For this report I calculated the maximum gap near the Fermi level, distance to the site's neighbours and change in volume per atom of 12 point defects in crystals that contain sulfur with r2SCAN+rVV10, using VASP 6.6.1, and the results are collected in the table.

```
crystal     crystal structure                      defect  max. gap near the Fermi level (eV)  mean distance to neighbours (Å)  change in volume (%)
PtSn2Se5S                  Cm                      20% As                                0.21                           2.6375                 -6.59
HfSeS                      Cm                     16.7% N                                1.21                           2.0416                 -3.33
HfS2                CdI2 type  Ni-doped, cell of 27 atoms                                0.52                           2.3419                 -1.72
Ge4Se3S                    Pm                    12.5% Ga                                0.41                           2.5040                 -1.56
ZnPbS2                    R3m   F-doped, cell of 28 atoms                                1.14                           2.2249                 -1.40
ZrHf2Se4S2               P3m1  Sc-doped, cell of 36 atoms                                0.50                           2.6337                 -1.09
ZnCdHgS3                   C2  Ga-doped, cell of 24 atoms                                0.79                           2.3180                 -0.30
ZrHfS4                  P-3m1  Cl-doped, cell of 24 atoms                                1.17                           2.6742                 -0.29
W2Te2SeS                 P3m1  Sb-doped, cell of 24 atoms                                0.60                           2.7734                 -0.17
GeSb2Te2S2                R3m  Cu-doped, cell of 28 atoms                                0.22                           3.0206                  0.10
Ge8Se7S                    Pm   I-doped, cell of 32 atoms                                0.98                           2.9976                  0.63
Ge4SnTe4S                 R3m   I-doped, cell of 30 atoms                                0.52                           3.0321                  0.65
```

Of all the crystals in the table, I-doped Ge4SnTe4S has the largest change in volume per atom (0.65 %) and PtSn2Se5S with 20% As the smallest (-6.59 %). When I compared the change in volume per atom with the distance to the site's neighbours, a larger change in volume per atom was most of the time linked to a larger distance to the site's neighbours. An example that breaks the pattern is F-doped ZnPbS2 compared with PtSn2Se5S with 20% As. Its change in volume per atom (-1.40 %) is larger than that of PtSn2Se5S with 20% As (-6.59 %), and still its distance to the site's neighbours (2.2249 Å) is smaller than the 2.6375 Å of PtSn2Se5S with 20% As. The 3 crystals that contain tellurium have a mean change in volume per atom of 0.19 %, while the others have a mean of -1.74 %.